Calculations with VASP 6.6.1 at the r2SCAN level have now been completed for 9 point defects in crystals that contain germanium, and the table gives their density of states near the Fermi level, distance to the site's neighbours and change in volume per atom.

| crystal | crystal structure | defect | DOS within 0.4 eV of the Fermi level (states/eV per atom) | mean distance to neighbours (Å) | change in volume (%) |
|---|---|---|---|---|---|
| Ti2SiGe | Pmma | 25% Sb | 0.57 | 2.742 | 3.74 |
| LaPd2Ge2 | I4/mmm | 10% Ga | 0.56 | 2.531 | 0.06 |
| SrPd2Ge2 | I4/mmm | Ta-doped, cell of 25 atoms | 0.50 | 3.379 | −3.79 |
| HfTiSi3Ge | C2 | 16.7% Sb | 0.30 | 2.835 | 1.43 |
| Ni4Si3Ge | Amm2 | 8.33% Al | 0.26 | 2.419 | 0.11 |
| Ge3Sn | R3m | 4.76% P | 0.16 | 2.475 | 0.20 |
| Si4GeSn3 | P-43m | 6.25% Ga | 0.16 | 2.570 | 0.32 |
| SiGe3Sn2 | P3m1 | Ga-doped, cell of 24 atoms | 0.14 | 2.441 | −2.18 |
| Si8Ge7C | Amm2 | 7.14% As | 0.07 | 2.405 | −0.21 |

Among these crystals, Ti2SiGe with 25% Sb has the highest density of states near the Fermi level (0.57 states/eV per atom) and Si8Ge7C with 7.14% As the lowest (0.07 states/eV per atom). As a rule, a higher density of states near the Fermi level goes along with a larger distance to the site's neighbours in this table.

Against this trend, Ti2SiGe with 25% Sb has a higher density of states near the Fermi level than Ta-doped SrPd2Ge2 (0.57 states/eV per atom and 0.50 states/eV per atom), but its distance to the site's neighbours of 2.742 Å is smaller than the 3.379 Å of Ta-doped SrPd2Ge2. Another exception concerns LaPd2Ge2 with 10% Ga and HfTiSi3Ge with 16.7% Sb. With 0.56 states/eV per atom against 0.30 states/eV per atom, LaPd2Ge2 with 10% Ga has the higher density of states near the Fermi level of the two, but its distance to the site's neighbours (2.531 Å) is smaller than that of HfTiSi3Ge with 16.7% Sb (2.835 Å). Averaged over the 3 crystals that contain tin, the density of states near the Fermi level is 0.15 states/eV per atom, compared with 0.38 states/eV per atom for all others.